The band gaps of 12 crystals that contain chlorine were determined by LDA calculations in VASP and are presented below. The crystal structures were relaxed beforehand with PBE. The mean atomic mass is fixed by the chemical formula and therefore does not depend on the calculations.

| crystal | structure | band gap (eV) | mean atomic mass (u) |
|---|---|---|---|
| BiSeCl | Pnma | 1.41 | 108 |
| Ag2BrCl | Imma | 0.39 | 83 |
| Ba2CuI2Cl4 | I4/mmm | 0.00 | 82 |
| Hf2SeSCl4 | P4/mmm | 0.75 | 76 |
| AgCl | rock salt | 0.63 | 72 |
| Sr2CuI2Cl4 | I4/mmm | 0.00 | 70 |
| BaCl2 | fluorite | 5.02 | 69 |
| Ag2ClF | R-3m | 0.00 | 68 |
| K2MoBr3Cl3 | R3m | 0.00 | 58 |
| K2HfCl6 | Fm-3m | 3.86 | 52 |
| K3Mn2Cl7 | I4/mmm | 0.65 | 40 |
| ScV2N2Cl | P-6m2 | 0.00 | 35 |

With mean atomic mass values of 70 u and 69 u, Sr2CuI2Cl4 and BaCl2 are nearly matched, yet their band gap is 0.00 eV and 5.02 eV, respectively. The mean atomic mass and the band gap do not appear to be correlated in any systematic way for these crystals.